How crystals of space group P6_3/mcm compare in maximum atomic spin moment, formation energy and volume per atom

None of the numbers below were measured. The maximum atomic spin moment, formation energy and volume per atom of these 7 crystals of space group P6_3/mcm were calculated with PBE in VASP. The mean atomic mass is not a calculated result. It follows directly from each crystal's formula.

```
crystal     mean atomic mass (u)  max. spin moment of an atom (μB)  formation energy (eV/atom)  volume per atom (Å³)
Ti3Fe2Si3                   42.4                              1.46                      −0.656                 13.38
Sc5MnBi3                   100.7                              1.74                      −0.401                 22.86
Zr5Ni3B                     71.4                              0.00                      −0.349                 16.79
Zr5NiPb3                   126.3                              0.00                      −0.325                 21.99
Zr5Co3B                     71.5                              0.00                      −0.256                 16.65
Hf3V2Sn3                   124.2                              0.00                      −0.253                 19.66
Zr3V2HgPb3                 133.1                              0.77                       0.066                 21.33
```

Look down the table and a trend appears: crystals whose volume per atom is larger usually have a mean atomic mass that is higher. Not every crystal fits. Sc5MnBi3 has a volume per atom of 22.86 Å³ and Zr3V2HgPb3 one of 21.33 Å³, so the volume per atom of Sc5MnBi3 is larger. Yet the mean atomic mass of Sc5MnBi3 is lower: 100.7 u against 133.1 u. No crystal in the table exceeds the volume per atom of Sc5MnBi3, at 22.86 Å³, and none falls below that of Ti3Fe2Si3, at 13.38 Å³.